The table lists the surface energy and mean nearest-neighbour distance of 12 films with (11-20) faces that contain nitrogen, calculated with SevenNet-0 in SevenNet 0.13.0.

```
crystal          crystal structure    film  surface energy (J/m²)  mean nearest-neighbour distance (Å)
AlGaPN(11-20)                 P3m1  10.6 Å                  0.383                                1.992
B2PN(11-20)                    R3m   4.3 Å                  0.479                                1.636
TiHgN2(11-20)                 P3m1   6.9 Å                  0.574                                1.905
MgGeN2(11-20)                 P3m1   4.8 Å                  1.187                                1.866
Hf2CN4(11-20)                P-3m1   5.3 Å                  1.225                                1.694
Y2ScAlN4(11-20)               R-3m   6.6 Å                  1.487                                2.041
WN2(11-20)                P6_3/mmc   8.8 Å                  1.524                                1.569
TaNb3N4(11-20)               P-6m2   4.4 Å                  1.564                                2.105
TiNb3CN3(11-20)                R3m   6.2 Å                  1.889                                2.046
HfTiNbN3(11-20)               P3m1   9.3 Å                  2.038                                2.087
NbN(11-20)                 WC type   7.3 Å                  2.152                                2.148
ZrHfCN(11-20)                  R3m   4.9 Å                  2.809                                2.228
```

The highest surface energy in the table belongs to ZrHfCN(11-20), at 2.809 J/m², and the lowest to AlGaPN(11-20), at 0.383 J/m². Most crystals with a higher surface energy also show a larger mean nearest-neighbour distance.

WN2(11-20) has a higher surface energy than AlGaPN(11-20), 1.524 J/m² against 0.383 J/m². Its mean nearest-neighbour distance is nevertheless smaller, 1.569 Å against 1.992 Å. For the 3 crystals that contain hafnium, the mean surface energy is 2.024 J/m², against 1.249 J/m² for the rest.